The table lists the net spin moment per atom, formation energy and volume per atom of 10 crystals of space group R-3m that contain carbon, calculated with PBE in VASP.

```
crystal      net moment per atom (μB)  formation energy (eV/atom)  volume per atom (Å³)
V5Cd2C3                          0.00                       -0.34                  12.6
Ti6V2C5                          0.00                       -0.66                  12.0
Y2Cr17C3                         0.00                        0.01                  12.5
Sc2Ni17C3                        0.00                       -0.09                  11.3
Ti2Mn6C5                         0.00                       -0.10                   9.9
Zn2Co3Ni3C2                      0.03                       -0.07                  10.5
CoB12C2                          0.12                        0.08                   7.6
Sr2Mn17C3                        0.21                        0.11                  12.5
Sr5Cr2C6                         0.40                        0.57                  20.3
Lu4Fe3C6                         0.51                        0.48                  13.5
```

In general, a larger net spin moment per atom goes with a higher formation energy in this table, although the relation does not hold for every pair. One deviation is found for Zn2Co3Ni3C2 and Y2Cr17C3. The net spin moment per atom is 0.03 μB for Zn2Co3Ni3C2 and 0.00 μB for Y2Cr17C3, while the formation energy is -0.07 eV/atom and 0.01 eV/atom, so the formation energy of Zn2Co3Ni3C2 is lower despite its larger net spin moment per atom.